### Computed surface energy, electron affinity, mean nearest-neighbour distance and minimum direct gap of films with (11-20) faces

Using VASP with r2SCAN, we calculated the surface energy, electron affinity, mean nearest-neighbour distance and minimum direct gap of 10 films with (11-20) faces. Here are the numbers.

```
crystal,crystal structure,film,surface energy (J/m²),electron affinity (eV),mean nearest-neighbour distance (Å),minimum direct gap (eV)
InBiTe2(11-20),R-3m,4.5 Å,0.24,3.8,2.9787,0.840
La2ZnNiO6(11-20),R-3,11.0 Å,1.28,5.5,1.9798,0.852
AlIn2P2N(11-20),P3m1,5.8 Å,0.86,4.4,2.2268,1.073
GaAgO2(11-20),R-3m,4.5 Å,1.19,4.2,1.9214,1.223
AlIn2Sb3(11-20),P3m1,4.5 Å,0.41,3.7,2.7121,1.615
SnPb4TeS4(11-20),R3m,4.2 Å,0.18,3.1,2.7243,1.621
MgSiN2(11-20),R-3m,5.7 Å,1.89,2.1,1.8308,2.732
CdZnS2(11-20),P3m1,3.9 Å,0.35,3.4,2.3064,3.100
KIO3(11-20),R3m,6.2 Å,0.19,2.5,1.9874,3.938
KBrO3(11-20),R3m,5.9 Å,0.19,2.0,1.8797,4.965
```

Looking at the minimum direct gap, KBrO3(11-20) comes out on top with 4.965 eV, and InBiTe2(11-20) comes last with 0.840 eV. As a rule of thumb for this table, the larger the electron affinity, the smaller the minimum direct gap, although the trend is not strict.

One exception is AlIn2P2N(11-20) compared with InBiTe2(11-20): AlIn2P2N(11-20) has the larger electron affinity of the two (4.4 eV against 3.8 eV), yet its minimum direct gap is larger (1.073 eV against 0.840 eV). If we take only the 3 crystals that contain indium, the mean minimum direct gap is 1.176 eV. For the rest it is 2.633 eV.